# Crystals that contain arsenic: mean nearest-neighbour distance and Young's modulus

Below are 18 crystals that contain arsenic with their mean nearest-neighbour distance and Young's modulus, all computed with SevenNet-0 using SevenNet.

\begin{tabular}{lrrr}
\hline
crystal & structure & mean nearest-neighbour distance (Å) & Young's modulus (GPa) \\
\hline
Al3As2P & I-4m2 & 2.4340 & 91.95 \\
Rb4AsF & R-3m & 3.0227 & 13.55 \\
Y4ZnAs4O & P-43m & 2.3340 & 81.43 \\
Al5GaAs2N4 & P31m & 1.9951 & 95.00 \\
Li2Cu4BiAsO8 & P4mm & 1.9628 & 45.98 \\
BaMnIrAs2 & I-4m2 & 2.6560 & 55.68 \\
Mg2SiGeAs4 & I-4 & 2.4590 & 45.78 \\
In4As3P & P3m1 & 2.6319 & 48.45 \\
Al5As3P2 & R3m & 2.4159 & 93.56 \\
Os2As2O7 & Fd-3m & 2.0387 & 224.43 \\
In6SbAs2P3 & P31m & 2.6163 & 48.32 \\
MnCr2As3 & P-3m1 & 2.5095 & 85.74 \\
Be4Si3GeAs4P4 & Cm & 2.2202 & 63.64 \\
In6SbAsP4 & C222 & 2.6199 & 52.51 \\
In6SbAs4P & Cm & 2.6521 & 41.05 \\
AlIn2Sb2As & P3m1 & 2.7041 & 37.09 \\
Ga3SbAsP & Imm2 & 2.4742 & 58.21 \\
Al3AsN2 & P3m1 & 1.9828 & 112.54 \\
\hline
\end{tabular}

A larger mean nearest-neighbour distance generally goes with a lower Young's modulus here, though not in every case. The tendency fails for MnCr2As3 compared with Li2Cu4BiAsO8. Its mean nearest-neighbour distance is larger (2.5095 Å against 1.9628 Å), but its Young's modulus is higher (85.74 GPa against 45.98 GPa).

Of all entries, Os2As2O7 reaches the highest Young's modulus, 224.43 GPa, while Rb4AsF has the lowest Young's modulus, 13.55 GPa. The 3 crystals that contain oxygen have a mean Young's modulus of 117.28 GPa, the others one of 62.87 GPa.